**Mean nearest-neighbour distance and surface energy of films with (010) faces that contain arsenic**

The mean nearest-neighbour distance and surface energy given here for 10 films with (010) faces that contain arsenic were calculated, with PET-OMat-S as the method and UPET 0.3.1 as the code.

```json
[
  {"crystal": "Al3AsP2(010)", "crystal structure": "Imm2", "film": "5.9 Å", "mean nearest-neighbour distance (Å)": 2.372, "surface energy (J/m²)": 0.9},
  {"crystal": "MoAsP(010)", "crystal structure": "Cmc2_1", "film": "11.6 Å", "mean nearest-neighbour distance (Å)": 2.376, "surface energy (J/m²)": 0.8},
  {"crystal": "Al6SbAs4P(010)", "crystal structure": "Cm", "film": "6.1 Å", "mean nearest-neighbour distance (Å)": 2.448, "surface energy (J/m²)": 0.7},
  {"crystal": "GaAlAs2(010)", "crystal structure": "Cm", "film": "10.1 Å", "mean nearest-neighbour distance (Å)": 2.468, "surface energy (J/m²)": 0.6},
  {"crystal": "Al3Sb2As(010)", "crystal structure": "Imm2", "film": "6.4 Å", "mean nearest-neighbour distance (Å)": 2.561, "surface energy (J/m²)": 0.6},
  {"crystal": "AlGa2As3(010)", "crystal structure": "Imm2", "film": "12.1 Å", "mean nearest-neighbour distance (Å)": 2.470, "surface energy (J/m²)": 0.6},
  {"crystal": "GaInAsP(010)", "crystal structure": "Pm", "film": "18.3 Å", "mean nearest-neighbour distance (Å)": 2.453, "surface energy (J/m²)": 0.5},
  {"crystal": "Ga4Sb2AsP(010)", "crystal structure": "Cm", "film": "6.2 Å", "mean nearest-neighbour distance (Å)": 2.480, "surface energy (J/m²)": 0.5},
  {"crystal": "In3As2P(010)", "crystal structure": "Imm2", "film": "6.4 Å", "mean nearest-neighbour distance (Å)": 2.620, "surface energy (J/m²)": 0.5},
  {"crystal": "InAs(010)", "crystal structure": "rock salt", "film": "10.2 Å", "mean nearest-neighbour distance (Å)": 2.794, "surface energy (J/m²)": 0.4}
]
```

As a rule, the mean nearest-neighbour distance tends to be smaller where the surface energy is higher. An example that does not fit is Al3Sb2As(010), whose surface energy (0.6 J/m²) is higher than that of GaInAsP(010) (0.5 J/m²), although its mean nearest-neighbour distance (2.561 Å) is larger than that of GaInAsP(010) (2.453 Å). At the top of the range in mean nearest-neighbour distance sits InAs(010) with 2.794 Å, and at the bottom Al3AsP2(010) with 2.372 Å.